### A table of calculated formation energy and maximum atomic spin moment for crystals of four elements

For 6 crystals of four elements, the formation energy and maximum atomic spin moment were computed at the PBE+U level with VASP. The values are given in the table. Values of the mean atomic mass were taken from the formula of each crystal rather than from the calculations.

```
crystal,formation energy (eV/atom),mean atomic mass (u),max. spin moment of an atom (μB)
CsGdZnTe3 (P2_1/m),-1.31,123.1,6.88
Na2Co2C3O9 (Amm2),-1.76,21.5,2.70
Li2FeGe2O6 (Fdd2),-2.14,28.3,3.72
Lu2Mn3Sb3O14 (C2/m),-2.46,50.2,4.67
Na2VSiO5 (P4/nmm),-2.66,22.8,1.04
Ba2MnB6O12 (R-3),-2.96,27.9,4.66
```

The data showed a general tendency for the maximum atomic spin moment to be larger where the mean atomic mass was higher. The comparison of Li2FeGe2O6 with Ba2MnB6O12 ran counter to this: a mean atomic mass of 28.3 u against 27.9 u came with a maximum atomic spin moment of 3.72 μB against 4.66 μB, so the maximum atomic spin moment of Li2FeGe2O6 was smaller. Among these crystals, the maximum atomic spin moment was largest for CsGdZnTe3, with 6.88 μB, and smallest for Na2VSiO5, with 1.04 μB.